Minimum direct gaps of crystals that contain lithium

For 13 crystals that contain lithium, the minimum direct gaps were calculated with HSE06, using the unnamed plane-wave code. The results are given in the following table. Structural relaxation had been carried out earlier with r2SCAN, not with the method of these calculations. The mean atomic mass requires no calculation of the kind described here. It is fixed by the formula.

| crystal | structure | mean atomic mass (u) | minimum direct gap (eV) |
|---|---|---|---|
| Li5NCl2 | R-3m | 15.0 | 3.2 |
| Li4TiCO6 | C2 | 15.3 | 6.1 |
| LiCSN | R3m | 16.3 | 6.0 |
| LiScO2 | P6_3/mmc | 21.0 | 5.3 |
| Li2MgZrO4 | I-4m2 | 24.2 | 4.9 |
| LiYO2 | P6_3/mmc | 32.0 | 4.9 |
| LiNbO2 | P6_3/mmc | 33.0 | 2.4 |
| LiCuCl2 | R-3m | 35.3 | 4.2 |
| LiAlTe2 | P3m1 | 72.3 | 1.8 |
| LiAlTe2 | I-42d | 72.3 | 3.1 |
| LiGa2CuTe4 | I-42m | 90.0 | 1.0 |
| K2LiSbI6 | Fm-3m | 96.8 | 2.8 |
| LiTl2SbI6 | Fm-3m | 129.9 | 2.7 |

In general, the mean atomic mass is lower where the minimum direct gap is larger. LiScO2 and Li5NCl2 do not follow the tendency. The minimum direct gap is 5.3 eV for LiScO2 and 3.2 eV for Li5NCl2, so larger for LiScO2, while the mean atomic mass of LiScO2 (21.0 u) is higher than that of Li5NCl2 (15.0 u). Among these crystals the minimum direct gap is largest for Li4TiCO6 (6.1 eV) and smallest for LiGa2CuTe4 (1.0 eV). Of the crystals listed, 3 contain tellurium. Their mean minimum direct gap is 2.0 eV, while that of the others is 4.2 eV. Calculations of this kind do not show whether all of these crystals can be made, and some of them exist only on paper.